**Results for crystals that contain indium: minimum direct gap, density and mean nearest-neighbour distance**

Calculations with r2SCAN+D4 in VASP 6.6.1 yield the minimum direct gap, density and mean nearest-neighbour distance for 18 crystals that contain indium. These values make up the table.

| crystal | structure | minimum direct gap (eV) | density (g/cm³) | mean nearest-neighbour distance (Å) |
|---|---|---|---|---|
| AgInTe2 | P-4m2 | 0.263 | 5.9 | 2.7805 |
| In2SeS | P-6m2 | 1.006 | 5.0 | 2.5850 |
| InBiS3 | R3m | 1.542 | 5.7 | 2.6609 |
| Ga2InP3 | P6_3mc | 1.309 | 4.4 | 2.3833 |
| InAlSb2 | P-4m2 | 1.006 | 5.0 | 2.7163 |
| InSe | P-6m2 | 0.837 | 5.4 | 2.6467 |
| InAlSb2 | P3m1 | 0.905 | 5.0 | 2.7100 |
| InTe | R3m | 0.760 | 5.5 | 2.8171 |
| AgInTe2 | I-42d | 0.562 | 5.9 | 2.7873 |
| InB3N4 | P-43m | 3.876 | 5.3 | 1.7074 |
| AlInP2 | P-4m2 | 2.137 | 3.7 | 2.4168 |
| InAgO2 | R-3m | 1.519 | 7.2 | 2.1018 |
| InAlN2 | Pmn2_1 | 1.522 | 5.6 | 1.9404 |
| NaInCl4 | P3m1 | 0.829 | 3.2 | 2.6376 |
| NaInSe2 | R-3m | 1.752 | 5.2 | 2.8244 |
| In2Se2S | P3m1 | 0.955 | 5.6 | 2.6549 |
| Zn2GaIn3O8 | R-3m | 2.097 | 6.6 | 2.0373 |
| Ga2InAs3 | P6_3mc | 0.346 | 5.4 | 2.4764 |

The density is highest for InAgO2 (7.2 g/cm³). It is lowest for NaInCl4 (3.2 g/cm³). Sorting the crystals by density leaves their minimum direct gaps without a recognizable pattern. A mean density of 6.3 g/cm³ holds for the 3 crystals that contain silver. The rest have a mean of 5.1 g/cm³. InB3N4 and NaInSe2 match closely in density, at 5.3 g/cm³ and 5.2 g/cm³ respectively. Their minimum direct gaps, 3.876 eV and 1.752 eV, do not.